### Exercise: Young's modulus, volume per atom and transverse speed of sound for a set of crystals of space group P-4m2

The Young's modulus, volume per atom and transverse speed of sound of 10 crystals of space group P-4m2 appear in the table that follows. They come from calculations with PET-OMAD-S, carried out in UPET.

```
crystal     Young's modulus (GPa)  volume per atom (Å³)  transverse speed of sound (km/s)
SiC3                        563.5                   7.9                             8.526
TaAl2W5                     302.1                  15.5                             2.758
Ta5Pt2W                     249.2                  16.6                             2.258
HfSiC2                      151.5                  12.9                             2.747
YTaGa3Ag3                   107.9                  17.8                             2.089
AlGaBi2                      50.6                  31.9                             1.708
ZnCd2HgSe4                   46.4                  26.8                             1.655
Cu2ICl                       37.7                  22.3                             1.589
NaLi2AgS2                    36.7                  18.1                             2.055
Mg2TeSe                      29.9                  29.6                             1.746
```

At one end of the range of transverse speeds of sound stands SiC3, with 8.526 km/s. At the other end is Cu2ICl, with 1.589 km/s. As a general tendency, where the volume per atom is larger, the transverse speed of sound is lower. Compare AlGaBi2 with Cu2ICl. The volume per atom of AlGaBi2 is larger (31.9 Å³ against 22.3 Å³), while its transverse speed of sound is higher (1.708 km/s against 1.589 km/s).